### Calculated minimum direct gap, transverse speed of sound and longitudinal speed of sound of crystals that contain bromine

Calculated values (PBEsol, VASP) of the minimum direct gap, transverse speed of sound and longitudinal speed of sound for 18 crystals that contain bromine follow.

| crystal | minimum direct gap (eV) | transverse speed of sound (km/s) | longitudinal speed of sound (km/s) |
|---|---|---|---|
| H4BrN (P-43m) | 4.254 | 2.212 | 3.9 |
| Rb2Ca2BrCl5 (Cmmm) | 4.640 | 2.097 | 3.9 |
| Ba2BrN (R-3m) | 0.964 | 1.865 | 3.6 |
| NaBr (rock salt) | 4.080 | 1.946 | 3.4 |
| Cs2Cd2Br3Cl3 (R-3m) | 0.964 | 1.811 | 3.4 |
| K4Br3Cl (Im-3m) | 4.138 | 1.822 | 3.3 |
| AgBr (rock salt) | 2.578 | 1.238 | 3.1 |
| CsPbBr2Cl (P4/mmm) | 1.482 | 1.414 | 2.8 |
| Cs2Ge2Br3Cl3 (Cm) | 0.745 | 1.581 | 2.7 |
| RbBr (rock salt) | 4.218 | 1.426 | 2.6 |
| CsRbBr2 (P4/mmm) | 4.107 | 1.308 | 2.4 |
| Rb2IBr (P4/mmm) | 3.913 | 1.301 | 2.4 |
| CsBaBr3 (Pnma) | 4.364 | 1.214 | 2.3 |
| CsGeI2Br (Cm) | 0.659 | 1.308 | 2.3 |
| PbBr2 (Pnma) | 3.184 | 1.041 | 2.2 |
| Cs2SnBr4Cl2 (I4/mmm) | 1.437 | 1.204 | 2.1 |
| Cs2TeBr6 (Fm-3m) | 2.187 | 1.196 | 2.1 |
| CsAg2Br3 (Cmcm) | 2.086 | 1.004 | 1.9 |

Crystals with a higher longitudinal speed of sound mostly have a higher transverse speed of sound as well. The tendency fails for AgBr and RbBr. Although AgBr has the higher longitudinal speed of sound (3.1 km/s against 2.6 km/s), its transverse speed of sound is lower (1.238 km/s against 1.426 km/s). The 9 crystals that contain caesium have a mean longitudinal speed of sound of 2.4 km/s, the others one of 3.2 km/s.